Using UPET with PET-MAD-S 1.6, we computed the formation energy, mean nearest-neighbour distance and elastic constant C33 for a set of 11 crystals of space group P-6m2 that contain arsenic, listed in the table that follows. The column with the mean atomic mass needs no calculation, since it follows from the chemical formula.

```
crystal    formation energy (eV/atom)  mean nearest-neighbour distance (Å)  mean atomic mass (u)  C33 (GPa)
Sr2TlAsI2                     -1.3884                               3.3205                 118.1         49
NaSr2AsI2                     -1.6131                               3.1862                  87.8         56
Mo2AsP                        -0.4829                               2.4785                  74.4        449
KSr2AsCl2                     -1.9676                               3.1316                  60.0         55
Ca2Cu2AsP                     -0.9736                               2.5910                  52.2         98
KSr2AsBr2                     -1.8743                               3.2057                  74.8         50
SnPbAs2                        0.1323                               2.8184                 118.9        102
Y2InAs3                       -1.0740                               2.9060                  86.2        152
Y2TlAs3                       -0.9403                               2.9179                 101.2        128
K2Be2SbAs                     -0.4251                               2.7152                  48.8         57
BaAs                          -1.2839                               2.9871                 106.1         54
```

The highest elastic constant C33 belongs to Mo2AsP and the lowest elastic constant C33 to Sr2TlAsI2, with 449 GPa and 49 GPa respectively. There is a general tendency for a higher elastic constant C33 to come with a smaller mean nearest-neighbour distance, with some exceptions. Compare Y2InAs3 with Ca2Cu2AsP: the elastic constant C33 is higher for Y2InAs3 (152 GPa against 98 GPa), while the mean nearest-neighbour distance is larger (2.9060 Å against 2.5910 Å).